**Crystals with the Heusler structure: calculated lattice parameter a and elastic constant C44**

We used SevenNet with SevenNet-l3i5 to calculate the lattice parameter a and elastic constant C44 of 8 crystals with the Heusler structure, and the table summarizes what came out.

```
crystal  a (Å)  C44 (GPa)
CoNi2Si   5.51         97
AlRu2W    6.15         90
Ni2CuSn   5.97         70
Li2TiAl   6.22         53
Ni2AgSn   6.20         48
ScTaFe2   6.15         43
Ni2AuSn   6.20         38
MgScCu2   6.36         34
```

There is a general tendency for the elastic constant C44 to be lower where the lattice parameter a is larger. A counterexample is Li2TiAl, whose lattice parameter a (6.22 Å) is larger than that of ScTaFe2 (6.15 Å) but whose elastic constant C44 (53 GPa) is higher than the value for ScTaFe2 (43 GPa). The elastic constant C44 drops steadily along Ni2CuSn 70 GPa, Ni2AgSn 48 GPa, Ni2AuSn 38 GPa, as one element is replaced by the next heavier member of its group.